**Density and volume per atom of crystals that contain indium**

For 18 crystals that contain indium we calculated the density and volume per atom with PET-OMat-S, running UPET 0.3.1, and the results are summarised below. The mean atomic mass column is derived from the formula and is not a result of the runs.

| crystal | structure | mean atomic mass (u) | density (g/cm³) | volume per atom (Å³) |
|---|---|---|---|---|
| Ga2InN3 | Immm | 49.38 | 7.50 | 10.94 |
| TaInS2 | P6_3/mmc | 89.97 | 6.97 | 21.45 |
| BaHfInSi2 | Cmmm | 97.36 | 6.58 | 24.56 |
| In4AsN3 | Pmm2 | 72.03 | 6.37 | 18.76 |
| AlGaIn2O6 | R3 | 42.23 | 6.35 | 11.04 |
| InHO2 | Pmn2_1 | 36.96 | 5.87 | 10.45 |
| GaIn2BSb4 | Pm | 99.65 | 5.53 | 29.94 |
| Ga2InBSb4 | Pmm2 | 94.01 | 5.53 | 28.25 |
| Ga2In4Sb5P | P3m1 | 103.21 | 5.25 | 32.67 |
| Al2Ga6In4Sb9As3 | Cm | 93.84 | 5.12 | 30.41 |
| AlInSe3 | P6_3/mmc | 75.74 | 5.03 | 25.01 |
| Ba4Y2ScInSe10 | Cm | 93.15 | 5.01 | 30.88 |
| AlGa2InAs4 | Amm2 | 72.62 | 4.79 | 25.16 |
| In6SbP5 | P3m1 | 80.46 | 4.78 | 27.97 |
| AlGaIn2As3P | Pmm2 | 72.76 | 4.70 | 25.71 |
| AlIn3As2P2 | Fmm2 | 72.90 | 4.60 | 26.33 |
| Ga4InP5 | I-4m2 | 54.86 | 4.16 | 21.92 |
| Al3In2P5 | Imm2 | 46.55 | 3.38 | 22.87 |

The largest volume per atom belongs to Ga2In4Sb5P (32.67 Å³), the smallest volume per atom to InHO2 (10.45 Å³). On the whole, the mean atomic mass is higher where the volume per atom is larger. One exception is AlGa2InAs4, whose volume per atom of 25.16 Å³ is larger than the 21.45 Å³ of TaInS2, whilst its mean atomic mass, 72.62 u, is lower than 89.97 u.